Below are the degree of spin polarisation near the Fermi level and maximum atomic spin moment for 8 crystals that contain tellurium. I obtained every value from SCAN calculations run in VASP. The crystal structures used here had already been relaxed with PBE before I ran these calculations.

<table>
<tr><th>crystal</th><th>structure</th><th>degree of spin polarisation (%)</th><th>max. spin moment of an atom (μB)</th></tr>
<tr><td>TaVTe8</td><td>P422</td><td>22.00</td><td>1.5</td></tr>
<tr><td>Cr2TeSe</td><td>P-3m1</td><td>99.62</td><td>3.9</td></tr>
<tr><td>FeCo2Te4</td><td>C2/m</td><td>28.48</td><td>1.9</td></tr>
<tr><td>RbMnTe2</td><td>I-4m2</td><td>100.00</td><td>4.2</td></tr>
<tr><td>SmSbTe</td><td>P4/nmm</td><td>56.17</td><td>5.3</td></tr>
<tr><td>Fe2TeSe</td><td>P-3m1</td><td>40.99</td><td>3.2</td></tr>
<tr><td>LaFeTe3</td><td>cubic perovskite</td><td>62.48</td><td>3.0</td></tr>
<tr><td>FeAgTeO</td><td>R3m</td><td>47.94</td><td>3.8</td></tr>
</table>

I see a general tendency for a higher degree of spin polarisation near the Fermi level to go with a larger maximum atomic spin moment. The trend does not hold for Cr2TeSe and SmSbTe. Although the degree of spin polarisation near the Fermi level of Cr2TeSe is higher (99.62 % compared with 56.17 %), its maximum atomic spin moment of 3.9 μB is smaller than the 5.3 μB of SmSbTe. I find the highest degree of spin polarisation near the Fermi level for RbMnTe2, at 100.00 %, and the lowest degree of spin polarisation near the Fermi level for TaVTe8, at 22.00 %.